How crystals with the zinc-blende structure compare in density and lattice parameter a

This table gathers 8 crystals with the zinc-blende structure and gives the density and lattice parameter a of each, as optB86b-vdW predicts them in VASP.

| crystal | density (g/cm³) | a (Å) |
|---|---|---|
| BeTe | 5.03 | 5.65 |
| HgTe | 7.63 | 6.59 |
| GaAs | 5.17 | 5.71 |
| HgSe | 7.75 | 6.21 |
| GaF | 3.34 | 5.61 |
| HgS | 7.34 | 5.95 |
| GaSb | 5.43 | 6.16 |
| BAs | 5.12 | 4.81 |

Where the density is higher, the lattice parameter a tends to be larger too. With a density of 7.75 g/cm³, HgSe outranks HgTe at 7.63 g/cm³. Its lattice parameter a, however, comes out smaller: 6.21 Å for HgSe against 6.59 Å for HgTe. The series HgS 5.95 Å, HgSe 6.21 Å, HgTe 6.59 Å changes a single element down its group, and the lattice parameter a increases throughout.